This table brings together the mean nearest-neighbour distance, work function and density of states near the Fermi level of 16 films with (010) faces that contain tungsten. The numbers come from calculations with PBEsol in VASP.

| crystal | crystal structure | film | mean nearest-neighbour distance (Å) | work function (eV) | DOS within 0.2 eV of the Fermi level (states/eV per atom) |
|---|---|---|---|---|---|
| NbW(010) | Cmmm | 6.8 Å | 2.7298 | 4.8 | 0.999 |
| WMoO4(010) | Cmmm | 3.5 Å | 1.9543 | 5.6 | 0.672 |
| VWSi4(010) | Cmmm | 11.7 Å | 2.5186 | 4.4 | 0.597 |
| Ag2W3(010) | Fmmm | 6.7 Å | 2.6919 | 4.8 | 0.614 |
| WMo2(010) | Fmmm | 6.7 Å | 2.6571 | 4.9 | 0.896 |
| Ta2WMo3(010) | – | 14 Å, W at the surface | 2.7098 | 4.7 | 0.658 |
| ZrWSi(010) | Ima2 | 9.4 Å | 2.5612 | 3.5 | 0.869 |
| Ta2W3MoSi3(010) | – | 9 Å, Mo at the surface | 2.5105 | 4.2 | 0.818 |
| TaWSi(010) | Ima2 | 12.0 Å | 2.5335 | 4.0 | 0.735 |
| RuWMo(010) | – | 9 Å, Ru at the surface | 2.5947 | 4.9 | 1.155 |
| Ta2NbW3Si3(010) | – | 9 Å, Nb at the surface | 2.5337 | 4.0 | 0.891 |
| RhWS2O2(010) | Cmmm | 4.0 Å | 2.1191 | 6.0 | 1.475 |
| IrWO5(010) | Amm2 | 5.9 Å | 1.8848 | 5.4 | 0.415 |
| MnW(010) | Cmmm | 8.6 Å | 2.5534 | 4.9 | 1.004 |
| TaW2Mo(010) | Cmm2 | 11.3 Å | 2.7063 | 4.8 | 0.672 |
| Ta2WMo2(010) | Fmmm | 6.9 Å | 2.7024 | 4.8 | 0.969 |

The highest density of states near the Fermi level belongs to RhWS2O2(010) and the lowest density of states near the Fermi level to IrWO5(010), with 1.475 states/eV per atom and 0.415 states/eV per atom respectively. Across this set, knowing the work function of a crystal says little about its density of states near the Fermi level.